**Films that contain platinum and their ionisation energy, band gap and electron affinity**

The table lists the ionisation energy, band gap and electron affinity of 13 films that contain platinum. All values were calculated with HSE06@PBE in GPAW. The crystal structures were relaxed beforehand with a different method, PBEsol.

| crystal | crystal structure | film | ionisation energy (eV) | band gap (eV) | electron affinity (eV) |
|---|---|---|---|---|---|
| CsKPtC2(11-20) | – | 10 Å, Cs at the surface | 2.616 | 1.7 | 0.906 |
| Cs2PtH6(110) | Fm-3m | 12.5 Å | 5.909 | 4.7 | 1.170 |
| Cs2PtC2(11-20) | P-3m1 | 8.4 Å | 2.872 | 1.5 | 1.403 |
| K2PtC2(11-20) | – | 10 Å, K at the surface | 2.958 | 1.5 | 1.447 |
| K4PdPt(11-20) | R-3m | 10.7 Å | 3.188 | 1.2 | 1.981 |
| K2PtH4(100) | I4/mmm | 14.2 Å | 5.880 | 3.6 | 2.233 |
| KNaPtC2(11-20) | – | 10 Å, Na at the surface | 3.845 | 1.2 | 2.685 |
| Li2PtF6(001) | P4_2/mnm | 13.7 Å | 8.518 | 4.6 | 3.910 |
| PdPtSe4(010) | P2_1/c | 8.9 Å | 5.271 | 0.9 | 4.402 |
| PtS(101) | P4_2/mmc | 12.1 Å | 6.139 | 1.3 | 4.790 |
| Pt3SeS2(101) | – | 9 Å, Se at the surface | 5.786 | 0.9 | 4.848 |
| Mg2Pt3O8(0001) | R-3m | 14.5 Å | 7.984 | 3.1 | 4.923 |
| Pt2GeCO2(010) | Pc | 10.8 Å | 6.563 | 0.9 | 5.622 |

The electron affinity ranges from 0.906 eV for CsKPtC2(11-20) to 5.622 eV for Pt2GeCO2(010). In most cases a larger electron affinity goes with a higher ionisation energy. This is a tendency, not a law. Not every pair fits. For KNaPtC2(11-20) the electron affinity is 2.685 eV and the ionisation energy is 3.845 eV. For Cs2PtH6(110) they are 1.170 eV and 5.909 eV. The ionisation energy of KNaPtC2(11-20) is lower, although its electron affinity is larger. Pt3SeS2(101) is also an exception. Its electron affinity is larger than that of Li2PtF6(001), 4.848 eV against 3.910 eV. Yet its ionisation energy is lower: 5.786 eV against 8.518 eV. Of the crystals listed, 3 contain caesium. Mean electron affinity: 1.160 eV. Mean for the remainder: 3.684 eV.